Below are quasiparticle mass enhancement and Sommerfeld coefficient for 14 crystals of two elements. They come from calculations with PBEsol+DMFT, carried out in w2dynamics 1.1.5 on the bands of Quantum ESPRESSO 7.5. The crystal structures had been relaxed with r2SCAN+D3(BJ) before these calculations. The calculations assume a paramagnet at 600 K.

```
crystal  structure  mass enhancement  Sommerfeld coefficient γ (mJ/(K²·mol of atoms))
NbTe2         Pa-3              2.37                                             11.0
VTe2      P6_3/mmc              1.82                                              7.0
VSe2           R3m              1.60                                              4.3
VSe2     CdI2 type              1.62                                              4.0
VS2       P6_3/mmc              1.50                                              4.0
NbTe2          R3m              1.20                                              3.0
NbSe2     P6_3/mmc              1.20                                              2.8
TiTe2    CdI2 type              1.15                                              1.3
PdTe2    CdI2 type              1.02                                              1.2
TiTe3       P2_1/m              1.07                                              1.0
PdSe2    CdI2 type              1.04                                              1.0
PdS2     CdI2 type              1.04                                              0.9
TiSe2         R-3m              1.10                                              0.6
TiSe2     P6_3/mmc              1.08                                              0.5
```

There is a tendency for Sommerfeld coefficient and quasiparticle mass enhancement to go up together, with some exceptions. For PdTe2 and TiSe2 (R-3m) the order is different: PdTe2 has the larger Sommerfeld coefficient (1.2 mJ/(K²·mol of atoms) versus 0.6 mJ/(K²·mol of atoms)), while its quasiparticle mass enhancement (1.02) is smaller than that of TiSe2 (R-3m) (1.10). Taking the 4 crystals that contain vanadium separately, their mean quasiparticle mass enhancement comes to 1.64, while the others average 1.23. NbTe2 (Pa-3) has the largest quasiparticle mass enhancement here, at 2.37, and PdTe2 the smallest, at 1.02.